Results for films with (001) faces: surface energy and maximum atomic spin moment

This table holds calculated values of the surface energy and maximum atomic spin moment for 9 films with (001) faces, obtained with PBEsol in SIESTA.

| crystal | crystal structure | film | surface energy (J/m²) | max. spin moment of an atom (μB) |
|---|---|---|---|---|
| MnSe2(001) | Pa-3 | 5.8 Å | 0.5 | 3.17 |
| Sr2CrO4(001) | I4/mmm | 12.7 Å | 0.7 | 1.75 |
| NbVSe4(001) | P2_1/c | 11.5 Å | 0.8 | 1.23 |
| VO2(001) | Pnma | 16.8 Å | 1.1 | 1.16 |
| MoO2(001) | P4_2/mnm | 7.9 Å | 1.4 | 0.00 |
| CrO2(001) | P4_2/mnm | 7.2 Å | 1.9 | 2.61 |
| Co2Cu(001) | P2/m | 18.2 Å | 2.4 | 1.70 |
| CrCoSi2(001) | P2_1 | 13.6 Å | 2.6 | 2.83 |
| Fe2MoB4(001) | Immm | 6.3 Å | 2.9 | 1.73 |

The surface energy ranges from 0.5 J/m² for MnSe2(001) to 2.9 J/m² for Fe2MoB4(001). Comparing the maximum atomic spin moment with the surface energy, we see no consistent pattern in this table.